# The Young's modulus, mean nearest-neighbour distance, bulk modulus and transverse speed of sound of crystals that contain arsenic

The table lists the Young's modulus, mean nearest-neighbour distance, bulk modulus and transverse speed of sound of 18 crystals that contain arsenic. All values were calculated with MACE-MPA-0+D3(BJ) in MACE 0.3.16.

| crystal | structure | Young's modulus (GPa) | mean nearest-neighbour distance (Å) | bulk modulus (GPa) | transverse speed of sound (km/s) |
|---|---|---|---|---|---|
| B6As5N | P31m | 212 | 1.88 | 150.06 | 4.08 |
| CaSbAsO6 | P312 | 158 | 1.94 | 119.48 | 3.56 |
| BaSrAs4O12 | P2/m | 141 | 1.94 | 111.73 | 3.32 |
| Al8AsP7 | Cm | 113 | 2.36 | 101.52 | 4.08 |
| Al3AsP2 | P3m1 | 106 | 2.37 | 98.07 | 3.73 |
| ZnSnAsP | Cc | 79 | 2.43 | 74.80 | 2.43 |
| Na3AsS4 | I-43m | 32 | 2.43 | 31.36 | 2.09 |
| Zn2Sn2As3P | C2 | 73 | 2.44 | 71.73 | 2.28 |
| GaAlAs2 | P-4m2 | 93 | 2.45 | 80.83 | 2.82 |
| Al2Ga3InAs6 | C222 | 81 | 2.47 | 72.64 | 2.53 |
| Ti4Co4Sb3As | P-43m | 218 | 2.48 | 191.61 | 3.33 |
| AlIn2AsP2 | P3m1 | 79 | 2.49 | 74.51 | 2.59 |
| Zn3In3As2PTe3 | Cm | 58 | 2.50 | 58.29 | 2.00 |
| AlGaIn3As5 | R3m | 61 | 2.53 | 61.42 | 2.11 |
| GaIn3As4 | Amm2 | 58 | 2.56 | 58.19 | 2.00 |
| In5AsP4 | I-4m2 | 71 | 2.57 | 69.60 | 2.34 |
| Ga2In2Sb3As | Pmm2 | 55 | 2.63 | 50.05 | 1.93 |
| Ba2Ca2BiAsS | I4mm | 46 | 2.96 | 35.91 | 1.93 |

- Of all crystals in the table, Ti4Co4Sb3As has the highest Young's modulus, at 218 GPa. The lowest Young's modulus belongs to Na3AsS4, at 32 GPa.
- The Young's modulus and the bulk modulus tend to go together. A higher Young's modulus mostly comes with a higher bulk modulus.
- One exception is Al2Ga3InAs6 against ZnSnAsP. Al2Ga3InAs6 has the higher Young's modulus (81 GPa against 79 GPa). Yet its bulk modulus is lower: 72.64 GPa against 74.80 GPa.
- Among the crystals that contain antimony, 3 in all, the mean Young's modulus is 144 GPa. Among the remaining ones it is 87 GPa.